Comparing crystals of space group Pmc2_1 by maximum zone-centre phonon frequency without LO shift, minimum optical phonon frequency and Young's modulus

For 10 crystals of space group Pmc2_1 we calculated the maximum zone-centre phonon frequency without LO shift, minimum optical phonon frequency and Young's modulus with PET-OMAD-S in UPET, and the results are in the table below.

| crystal | max. phonon at Γ, no LO shift (cm⁻¹) | min. optical phonon at Γ (cm⁻¹) | Young's modulus (GPa) |
|---|---|---|---|
| ZrPtSi2 | 369.5 | 61 | 157 |
| PdIrGe2 | 252.0 | 77 | 155 |
| Pd2SiGe | 344.3 | 92 | 142 |
| HfNbSi2 | 419.4 | 112 | 239 |
| ZrTaSi2 | 429.6 | 112 | 246 |
| WSiGe | 434.9 | 112 | 318 |
| ScVSiGe | 425.3 | 114 | 186 |
| YNbSi2 | 396.8 | 125 | 189 |
| ZrVSi2 | 464.8 | 142 | 231 |
| ZrNbSi2 | 419.1 | 143 | 240 |

There is a rough trend that the Young's modulus is higher where the maximum zone-centre phonon frequency without LO shift is higher. The trend breaks for ScVSiGe and ZrNbSi2. ScVSiGe has a maximum zone-centre phonon frequency without LO shift of 425.3 cm⁻¹ and ZrNbSi2 one of 419.1 cm⁻¹, yet the Young's modulus is 186 GPa for ScVSiGe and 240 GPa for ZrNbSi2, so lower for ScVSiGe. The highest Young's modulus in the table belongs to WSiGe (318 GPa), the lowest Young's modulus to Pd2SiGe (142 GPa).